Band gaps of crystals that contain tellurium

The band gaps given here for 11 crystals that contain tellurium come from HSE06 calculations in VASP. All calculations use structures relaxed earlier with r2SCAN+D3(BJ). Mean atomic mass is derived from composition and is not a calculated result.

```
crystal      structure  mean atomic mass (u)  band gap (eV)
ScSbTe2Se       P2_1/m                100.18            1.4
Bi3SbTe3Se3         Cm                136.84            0.5
ScAsTeSe2          R3m                 81.08            0.6
ZnSnTeSe         P-6m2                 97.67            0.8
W2TeSe3           P3m1                122.03            1.3
In3SbTe6           R3m                123.18            0.0
BiSbTe3            R3m                142.71            0.6
CuBiTeCl2         Cmcm                 94.21            2.1
HfTe2        CdI2 type                144.56            0.0
Pt3SnTe8          C2/m                143.73            0.0
InTe          P6_3/mmc                121.21            1.0
```

The mean atomic mass of In3SbTe6 (123.18 u) nearly matches that of InTe (121.21 u), while the band gap differs clearly, 0.0 eV against 1.0 eV. The band gap mostly falls as the mean atomic mass rises, being smaller in crystals whose mean atomic mass is higher. W2TeSe3 and ScAsTeSe2 run against the tendency. W2TeSe3 has the higher mean atomic mass, 122.03 u against 81.08 u, yet the larger band gap, 1.3 eV against 0.6 eV.